**Calculated minimum direct gap, mean nearest-neighbour distance and density of crystals that contain lithium**

SIESTA calculations with WC give the minimum direct gap, mean nearest-neighbour distance and density listed here for 9 crystals that contain lithium.

```
crystal	structure	minimum direct gap (eV)	mean nearest-neighbour distance (Å)	density (g/cm³)
LiHf2InO6	R3	3.890	2.05	7.862
NaLiBi2O6	R3	1.016	2.16	6.585
Li2CuSb	F-43m	0.974	2.73	5.292
Li2ZnCdF6	R3	4.030	1.99	4.581
Li2NbVO6	R-3	1.466	1.91	4.236
Li2Te	antifluorite	3.064	2.82	3.400
Li2S	P6_3/mmc	3.317	2.49	1.817
LiC	Immm	3.126	1.74	1.368
Li4HN	I4_1/a	2.274	1.93	1.206
```

The largest minimum direct gap belongs to Li2ZnCdF6 (4.030 eV), the smallest to Li2CuSb (0.974 eV). Here the minimum direct gap says little about the mean nearest-neighbour distance.